The table below lists the lattice parameter b, product of resistivity and mean free path and lattice parameter c of 8 crystals of space group Pnnm, all calculated with r2SCAN in the unnamed plane-wave code.

\begin{tabular}{lrrr}
\hline
crystal & b (Å) & resistivity × mean free path (×10⁻¹⁶ Ω m²) & c (Å) \\
\hline
PtSi2 & 6.0484 & 17.9 & 2.820 \\
PtGe2 & 6.2311 & 17.1 & 2.954 \\
Nb2C & 5.5267 & 16.0 & 3.078 \\
Pt2B & 5.6289 & 13.3 & 3.279 \\
PtSn2 & 6.5123 & 11.2 & 3.491 \\
Ag2B & 5.3429 & 10.0 & 3.662 \\
W2C & 5.2726 & 8.0 & 3.021 \\
Mo2C & 5.2441 & 7.7 & 3.020 \\
\hline
\end{tabular}

One trend stands out: when the product of resistivity and mean free path is larger, the lattice parameter b is in most cases larger too. Looking closely, PtSi2 and PtSn2 do not fit the pattern. The product of resistivity and mean free path is 17.9 ×10⁻¹⁶ Ω m² for PtSi2 and 11.2 ×10⁻¹⁶ Ω m² for PtSn2, while the lattice parameter b is 6.0484 Å for PtSi2 and 6.5123 Å for PtSn2, so the lattice parameter b of PtSi2 is smaller.

Looking down the column, PtSi2 has the largest product of resistivity and mean free path in the table (17.9 ×10⁻¹⁶ Ω m²), while Mo2C has the smallest (7.7 ×10⁻¹⁶ Ω m²). Consider the series PtSi2 17.9 ×10⁻¹⁶ Ω m², PtGe2 17.1 ×10⁻¹⁶ Ω m², PtSn2 11.2 ×10⁻¹⁶ Ω m². From one crystal to the next, a single element is replaced by the one below it in the same group, and each time the product of resistivity and mean free path decreases.